Films that contain selenium: computed electron affinity, ionisation energy and band gap

The calculations covered 10 films that contain selenium. They were done in SIESTA 5.4.2 with PBE+D3(BJ). The table records the electron affinity, ionisation energy and band gap for each. The crystal structures had been relaxed with PBE before these calculations.

```
crystal          crystal structure    film  electron affinity (eV)  ionisation energy (eV)  band gap (eV)
Mg5Se2S3(11-20)                R3m   8.2 Å                    3.11                     6.2            3.1
Zn2SeS(11-20)                 P3m1   7.9 Å                    3.48                     6.1            2.6
MgZnSe2(10-10)              P6_3mc   3.6 Å                    3.25                     6.0            2.7
Cd5Se2S3(11-20)                R3m   6.4 Å                    3.86                     5.7            1.8
ZnCd2Se3(100)                I-4m2   6.4 Å                    3.95                     5.6            1.7
BeCdTeSe(11-20)               P3m1  12.5 Å                    3.78                     5.5            1.7
InCuSe2(110)                 I-42d   4.2 Å                    3.85                     5.2            1.4
MgHgTeSe(11-20)                R3m  11.2 Å                    3.84                     5.2            1.3
Sb4Te5Se(010)                   Cm   8.5 Å                    3.93                     4.8            0.9
CsBSe3(001)                 P2_1/c  12.2 Å                    2.79                     4.4            1.6
```

- Of all the crystals, Mg5Se2S3(11-20) reached the largest band gap: 3.1 eV. Sb4Te5Se(010) had the smallest band gap: 0.9 eV.
- Ionisation energy and band gap tended to rise together. A higher ionisation energy usually came with a larger band gap.
- An exception appeared with MgHgTeSe(11-20). Its ionisation energy of 5.2 eV exceeded the 4.4 eV of CsBSe3(001). Its band gap of 1.3 eV was nonetheless smaller than that of CsBSe3(001), which was 1.6 eV.
- The mean band gap was 2.5 eV for the 3 crystals that contain sulfur. It was 1.6 eV for all other crystals.